Computed elastic constant C12, elastic constant C11 and density of crystals of two elements

The table holds calculated elastic constant C12, elastic constant C11 and density. It covers 8 crystals of two elements. The method is PBE, and the program is VASP.

```
crystal,C12 (GPa),C11 (GPa),density (g/cm³)
Ta3Al5 (P4/mmm),154,192.6,8.6
TeO2 (rutile),130,168.6,6.0
HfAg3 (Cu3Au type),95,117.4,10.9
PrN (rock salt),69,216.7,7.9
WAs2 (I4/mmm),50,139.3,9.7
Mg3As2 (P-3m1),46,96.9,3.4
NaH (rock salt),13,44.8,1.4
NaBr (CsCl type),1,62.8,3.3
```

The densities mostly follow the elastic constants C12. A crystal with a higher elastic constant C12 usually has a higher density. TeO2 and WAs2 are one exception to this. The elastic constant C12 of TeO2 is higher (130 GPa against 50 GPa). Its density is lower (6.0 g/cm³ against 9.7 g/cm³). Ta3Al5 and HfAg3 likewise break the pattern. The elastic constant C12 is higher for Ta3Al5 (154 GPa) than for HfAg3 (95 GPa). The density of Ta3Al5 (8.6 g/cm³) is still lower than that of HfAg3 (10.9 g/cm³). The density ranges from 1.4 g/cm³ for NaH to 10.9 g/cm³ for HfAg3.